# Defect formation energy and maximum gap near the Fermi level calculated for point defects in crystals that contain titanium

This table reports the defect formation energy and maximum gap near the Fermi level of 16 point defects in crystals that contain titanium, calculated with r2SCAN using VASP 6.6.1.

```
crystal      crystal structure                                             defect  defect formation energy (eV)  max. gap near the Fermi level (eV)
HfTi3O8                   C222                  Xe interstitial, cell of 37 atoms                         8.381                                2.76
HfTi3Ni4Si4              P-43m                       Ti vacancy, cell of 23 atoms                         5.251                                0.37
Hf3Ti3N4O6                Amm2         O vacancy (next to 4 Ti), cell of 47 atoms                         5.422                                1.54
TiSn3SeS7                   Cm                   S interstitial, cell of 25 atoms                         0.767                                0.56
Ti2ZnCdO6                   R3          O vacancy (3-fold site), cell of 39 atoms                         5.225                                1.65
TiSn3S8                   R-3m                  Ti interstitial, cell of 25 atoms                        -2.219                                0.72
Ti3GeO8                   C2/m                       Ge vacancy, cell of 47 atoms                        11.469                                2.33
ZrTiPb2O6                 Pmm2                  Ti interstitial, cell of 31 atoms                         1.682                                1.87
La2Ti2O7                 Fd-3m                       La vacancy, cell of 43 atoms                        13.207                                2.43
TiO2                    rutile                        O vacancy, cell of 23 atoms                         0.358                                2.15
ZrHf2TiO8                I-42m                       Hf vacancy, cell of 23 atoms                        16.613                                3.52
TiPtSn            half-Heusler                       Pt vacancy, cell of 23 atoms                         3.869                                0.58
ZrTi2GeO8                   Cm          O vacancy (site 3 of 8), cell of 35 atoms                         5.259                                1.94
TiS3                         –   S vacancy (3-fold site), sheet, cell of 31 atoms                         0.296                                0.67
ZrTi3O8                     Pm         Ti vacancy (site 2 of 3), cell of 23 atoms                        14.898                                2.38
NaTi2BiO6                   R3  Bi-on-Ti antisite (6-fold site), cell of 40 atoms                         8.281                                1.26
```

Crystals with a higher defect formation energy tend to have a larger maximum gap near the Fermi level as well. An exception is the Ti vacancy in HfTi3Ni4Si4: its defect formation energy (5.251 eV) is higher than that of the O vacancy in TiO2 (0.358 eV), yet its maximum gap near the Fermi level, 0.37 eV, is smaller than that of the O vacancy in TiO2 (2.15 eV). Another exception concerns the S interstitial in TiSn3SeS7 and the Ti interstitial in TiSn3S8: the S interstitial in TiSn3SeS7 has the higher defect formation energy of the two (0.767 eV versus -2.219 eV), yet its maximum gap near the Fermi level (0.56 eV) is smaller than that of the Ti interstitial in TiSn3S8 (0.72 eV). The smallest maximum gap near the Fermi level is found for the Ti vacancy in HfTi3Ni4Si4 (0.37 eV), the largest maximum gap near the Fermi level for the Hf vacancy in ZrHf2TiO8 (3.52 eV). All defects are treated as neutral. Their energies are given for atoms exchanged with the pure elements.